# Entropy at 298 K, effective electron mass, lattice thermal conductivity at 300 K and effective hole mass of crystals of two elements

For 7 crystals of two elements, entropy at 298 K, effective electron mass, lattice thermal conductivity at 300 K and effective hole mass were calculated with PBEsol, using VASP. The results are tabulated below.

| crystal | structure | entropy at 298 K (J/(K·mol of atoms)) | electron mass (mₑ) | lattice thermal conductivity at 300 K (W/(m K)) | hole mass (mₑ) |
|---|---|---|---|---|---|
| SiS2 | I-42d | 23.84 | 0.5 | 10 | 1.026 |
| HfO2 | P2_1/c | 18.31 | 1.3 | 13 | 2.551 |
| CrSi2 | P6_422 | 17.38 | 0.8 | 25 | 1.054 |
| SnO2 | rutile | 18.40 | 0.2 | 38 | 1.368 |
| MgO | rock salt | 13.74 | 0.3 | 56 | 0.842 |
| BeS | wurtzite | 15.23 | 0.4 | 150 | 0.572 |
| BeS | zinc blende | 15.12 | 0.4 | 183 | 0.452 |

A higher lattice thermal conductivity at 300 K generally goes with a lower entropy at 298 K, though not in every case. Compare SnO2 and HfO2: lattice thermal conductivity at 300 K is 38 W/(m K) and 13 W/(m K), entropy at 298 K is 18.40 J/(K·mol of atoms) and 18.31 J/(K·mol of atoms). So SnO2 has the higher lattice thermal conductivity at 300 K but the higher entropy at 298 K. SiS2 has the highest entropy at 298 K, 23.84 J/(K·mol of atoms). MgO has the lowest, 13.74 J/(K·mol of atoms).